**Crystals of two elements: density, minimum direct gap, formation energy and mean nearest-neighbour distance**

For 8 crystals of two elements I calculated the density, minimum direct gap, formation energy and mean nearest-neighbour distance with TPSS, running the calculations in VASP 6.6.1. The table lists the results.

\begin{tabular}{lrrrr}
\hline
crystal & density (g/cm³) & minimum direct gap (eV) & formation energy (eV/atom) & mean nearest-neighbour distance (Å) \\
\hline
GeO2 (Fd-3m) & 2.759 & 3.068 & -1.5919 & 1.723 \\
Ge3N4 (I-43d) & 5.528 & 1.487 & 0.0610 & 1.878 \\
WO3 (ReO3 type) & 6.849 & 1.537 & -2.0532 & 1.915 \\
Ta2O5 (I4/mmm) & 5.449 & 1.740 & -2.6896 & 1.921 \\
RuSi (P2\_13) & 8.249 & 0.338 & -0.6819 & 2.396 \\
SiGe3 (P-3m1) & 4.497 & 0.238 & 0.0262 & 2.428 \\
SrO (P6\_3/mmc) & 4.178 & 2.847 & -2.7238 & 2.477 \\
AlSb (wurtzite) & 4.131 & 1.125 & -0.1257 & 2.685 \\
\hline
\end{tabular}

The minimum direct gap is largest for GeO2, at 3.068 eV, and smallest for SiGe3, at 0.238 eV. Most crystals with a higher formation energy come out with a smaller minimum direct gap. Against this tendency, the minimum direct gap of GeO2 (3.068 eV) is larger than that of Ta2O5 (1.740 eV), although GeO2 has a higher formation energy (−1.5919 eV/atom against −2.6896 eV/atom). Ge3N4 is a further exception when compared with RuSi. Its formation energy of 0.0610 eV/atom is higher than the −0.6819 eV/atom of RuSi, and still its minimum direct gap of 1.487 eV is larger than the 0.338 eV of RuSi. The 4 crystals that contain oxygen have a mean minimum direct gap of 2.298 eV, the others one of 0.797 eV.